Table of band gaps: crystals of space group Fd-3m

The table lists band gaps for 11 crystals of space group Fd-3m, calculated with GLLB-SC in GPAW. The structures used here were relaxed with PBE in advance. The mean atomic mass is derived from the formula alone.

| crystal | mean atomic mass (u) | band gap (eV) |
|---|---|---|
| TiO2 | 26.62 | 5.62 |
| NaAlO2 | 20.49 | 5.62 |
| GeO2 | 34.88 | 5.32 |
| AlTlO2 | 65.84 | 4.67 |
| SnO2 | 50.24 | 4.27 |
| SnS2 | 60.94 | 2.38 |
| Zr3N4 | 47.10 | 2.08 |
| PtS2 | 86.40 | 2.06 |
| HfS2 | 80.87 | 1.67 |
| Pb2SeS | 131.36 | 1.15 |
| Sn3N4 | 58.88 | 1.02 |

The band gap is mostly smaller where the mean atomic mass is higher. Compare AlTlO2 with Zr3N4. With 65.84 u, AlTlO2 has the higher mean atomic mass (against 47.10 u), yet its band gap of 4.67 eV is larger than the 2.08 eV of Zr3N4. A further exception is PtS2 against Sn3N4: its mean atomic mass is higher (86.40 u against 58.88 u), but its band gap is larger (2.06 eV against 1.02 eV). Averaged over the 5 crystals that contain oxygen, the band gap is 5.10 eV. Over the remaining crystals it is 1.73 eV.